### Table of mean nearest-neighbour distance and formation energy for crystals that contain silicon

Calculated values only: mean nearest-neighbour distance and formation energy of 12 crystals that contain silicon, obtained with SevenNet at the SevenNet-l3i5 level. Mean atomic mass follows from the chemical formula alone and is given for comparison.

| crystal | structure | mean nearest-neighbour distance (Å) | mean atomic mass (u) | formation energy (eV/atom) |
|---|---|---|---|---|
| La5Si3 | P6_3/mcm | 3.1305 | 97 | -0.5879 |
| Ce4Fe2IrRuSi4 | I-42m | 2.6035 | 90 | -0.7056 |
| CoNiPd2Si4 | Pm | 2.3401 | 55 | -0.5046 |
| TaNbVSi6 | P2 | 2.5381 | 55 | -0.4763 |
| ZrTi3Si2Ge2 | Pm | 2.5568 | 55 | -0.7177 |
| TiTaNbSi6 | P2 | 2.5644 | 54 | -0.5345 |
| ZrTi3Si4 | P2_1/m | 2.5132 | 43 | -0.8025 |
| Co2NiSi6 | P-3m1 | 2.2988 | 38 | -0.4722 |
| In2Si2O7 | C2/m | 1.7329 | 36 | -2.2475 |
| SnSiO4 | C222_1 | 1.6925 | 35 | -2.0354 |
| SnSiO4 | P-3m1 | 1.7407 | 35 | -1.8354 |
| MgZnSi2O6 | C2/c | 1.7117 | 24 | -2.5240 |

The mean nearest-neighbour distance ranges from 1.6925 Å for SnSiO4 (C222_1) to 3.1305 Å for La5Si3. Sorting by mean atomic mass puts the crystals roughly, but not strictly, in order of rising mean nearest-neighbour distance. Not every pair fits. CoNiPd2Si4 has 55 u for the mean atomic mass and TiTaNbSi6 has 54 u, but the mean nearest-neighbour distance of CoNiPd2Si4 (2.3401 Å) is smaller than that of TiTaNbSi6 (2.5644 Å).